### The volume per atom and Debye temperature of crystals that contain potassium

For 12 crystals that contain potassium, the following table gives the volume per atom and Debye temperature. All values were calculated with MACE-MPA-0, using MACE.

| crystal | volume per atom (Å³) | elastic Debye temperature (K) |
|---|---|---|
| KSrNb2O6 (P4/mmm) | 13.5 | 572 |
| K2NbBiO6 (Fm-3m) | 14.4 | 532 |
| KHf2AlO6 (Fm-3m) | 14.1 | 454 |
| KNaH2 (P4/mmm) | 18.7 | 392 |
| KNaTaNbO6 (R3) | 14.7 | 362 |
| KCuO (P4/mmm) | 20.6 | 293 |
| KSn2BiO6 (C2/m) | 18.6 | 290 |
| KMg9Co2 (P6/mmm) | 23.8 | 273 |
| K2Na2HCl3 (I4/mmm) | 26.3 | 264 |
| Rb3KSeS4 (R3m) | 35.1 | 152 |
| K6TaNbSe16 (C2) | 31.6 | 133 |
| RbK3Sn2I12 (P1) | 45.2 | 73 |

No crystal in the table exceeds RbK3Sn2I12 in volume per atom, which reaches 45.2 Å³ there, and none falls below KSrNb2O6, at 13.5 Å³. There is a tendency for Debye temperature and volume per atom to run in opposite directions: a higher Debye temperature generally comes with a smaller volume per atom. Not every pair fits, however. For K2NbBiO6 and KHf2AlO6 the Debye temperature is 532 K and 454 K, and the volume per atom is 14.4 Å³ and 14.1 Å³, so the higher Debye temperature here goes with the larger volume per atom. If we separate the 6 crystals that contain oxygen from the rest, we find a mean volume per atom of 16.0 Å³ for them and of 30.1 Å³ for the others.